The band gap, formation energy and volume per atom given below for 15 crystals of space group P1 come from calculations with PBE in VASP.

```
crystal	band gap (eV)	formation energy (eV/atom)	volume per atom (Å³)
NaLi7B4O10	4.48	-2.2620	9.78
RbKIn2B2P4H2O18	4.05	-2.1212	12.81
Al3Ga5O12	2.96	-2.1933	9.33
Si2GeSn3O12	2.47	-1.8490	16.06
AlGa5In2O12	1.83	-1.8969	11.70
Mg3Si2Ge2SnN8	1.82	-0.6078	12.17
Na8TeSeO10	1.47	-1.4259	12.48
LuGaAg2O4	1.16	-1.7617	14.14
Al5GaSb2As4	0.86	-0.3419	25.65
AlGaIn6P8	0.75	-0.2820	24.95
Ba2Se3S	0.74	-1.4153	33.01
GaInAs2	0.00	-0.2810	26.58
W2MoSi5Ge	0.00	-0.2502	13.90
Ga2In2Sb2AsP	0.00	-0.1988	28.74
TaNb3As3P	0.00	-0.7315	17.25
```

There is a general tendency for the band gap to be smaller where the formation energy is higher. AlGaIn6P8 and TaNb3As3P run against this tendency. Although the formation energy of AlGaIn6P8 is higher, -0.2820 eV/atom as against -0.7315 eV/atom, its band gap (0.75 eV) is larger than that of TaNb3As3P (0.00 eV). Taken as a group, the 7 crystals that contain oxygen average 2.63 eV in band gap, against 0.52 eV for all other entries.

PBE usually gives band gaps smaller than those measured.